Calculated static permittivity and isotopically pure lattice thermal conductivity at 300 K of crystals with the zinc-blende structure

We used the unnamed code with r2SCAN to calculate the static permittivity and isotopically pure lattice thermal conductivity at 300 K of 6 crystals with the zinc-blende structure. The table shows the values.

```
crystal  static relative permittivity  lattice thermal conductivity at 300 K, single isotopes (W/(m K))
GaP                             11.39                                                               114
AlP                              9.50                                                               107
CdS                              9.09                                                                16
GaN                              9.95                                                               311
ZnS                              8.53                                                                40
SiGe                            12.96                                                               209
```

At 12.96, the static permittivity of SiGe is the highest in the set. The static permittivity of ZnS is the lowest, at 8.53. In general, a higher isotopically pure lattice thermal conductivity at 300 K goes with a higher static permittivity, with some exceptions. For GaN and GaP the order is not as expected. GaN has a higher isotopically pure lattice thermal conductivity at 300 K (311 W/(m K) against 114 W/(m K)) and a lower static permittivity (9.95 against 11.39).